This memo collects calculated lattice parameter b and electronic permittivity for 6 crystals of space group Pm that contain chlorine. The calculations were run with r2SCAN in the unnamed code.

```
crystal       b (Å)  electronic relative permittivity
Cs4Sn4Br5Cl7  4.385                               3.6
Cs4Sn4BrCl11  4.320                               3.4
Ca4Cl5F3      3.894                               2.8
Ba4ClF7       4.213                               2.4
Ca4ClF7       3.718                               2.3
Mg4ClF7       3.157                               2.0
```

In most cases, a larger lattice parameter b goes together with a higher electronic permittivity. Comparing Ba4ClF7 with Ca4Cl5F3 shows an exception. The lattice parameter b of Ba4ClF7 is larger (4.213 Å against 3.894 Å), while its electronic permittivity is lower (2.4 against 2.8). At the upper end of the lattice parameter b values is Cs4Sn4Br5Cl7, with 4.385 Å. At the lower end is Mg4ClF7, with 3.157 Å.